# Crystals that contain chlorine and their calculated maximum zone-centre phonon frequency without LO shift and mean nearest-neighbour distance

The table below lists the maximum zone-centre phonon frequency without LO shift and mean nearest-neighbour distance of 10 crystals that contain chlorine. All values were calculated with PET-OMat-S+D3(BJ) in UPET.

```
crystal    structure  max. phonon at Γ, no LO shift (cm⁻¹)  mean nearest-neighbour distance (Å)
Cd2HgCl6        C2/m                                 221.7                               2.6605
Lu2PBrCl2       P2/m                                 378.5                               2.5738
K2CuCl4       P4/mmm                                 293.3                               2.5436
CdHgCl4        P-4m2                                 260.1                               2.5381
CdHg3Cl8       P-42m                                 267.7                               2.5253
ScCl3            R-3                                 349.5                               2.4919
Zr2BrN2Cl        R3m                                 611.2                               2.3614
Hf2BrN2Cl        R3m                                 619.3                               2.3430
Al2PBrCl2       P2/m                                 545.0                               2.2615
Ti2BrN2Cl        R3m                                 604.6                               2.2258
```

Crystals with a larger mean nearest-neighbour distance tend to have a lower maximum zone-centre phonon frequency without LO shift. The tendency does not hold for Lu2PBrCl2 compared with CdHg3Cl8. With 2.5738 Å its mean nearest-neighbour distance is larger than the 2.5253 Å of CdHg3Cl8, while its maximum zone-centre phonon frequency without LO shift of 378.5 cm⁻¹ is higher than 267.7 cm⁻¹. The maximum zone-centre phonon frequency without LO shift spans from 221.7 cm⁻¹ for Cd2HgCl6 to 619.3 cm⁻¹ for Hf2BrN2Cl.